Here I collect 9 crystals of space group R32 that contain molybdenum and give their lattice parameter a and density, each calculated with PBEsol using GPAW 26.7.0.

| crystal | a (Å) | density (g/cm³) |
|---|---|---|
| Co5Mo3 | 6.3711 | 10.013 |
| Ta5Mo3 | 7.3223 | 14.473 |
| PtMo2 | 4.7991 | 14.239 |
| W2MoN3 | 4.9236 | 13.997 |
| Cr3Mo3Pb2 | 7.1489 | 11.482 |
| Cr3Mo3Si2 | 6.6272 | 8.079 |
| Cr3Mo3Ge2 | 6.7065 | 9.202 |
| Cr3Mo3Sn2 | 6.9706 | 9.554 |
| Nb5Mo3 | 7.3377 | 9.204 |

The density and the lattice parameter a do not appear to be related in any clear way here. The largest lattice parameter a in the table belongs to Nb5Mo3, at 7.3377 Å, and the smallest to PtMo2, at 4.7991 Å. A similar density does not guarantee a similar lattice parameter a. Ta5Mo3 has 14.473 g/cm³ and PtMo2 has 14.239 g/cm³, but their lattice parameters a are 7.3223 Å and 4.7991 Å.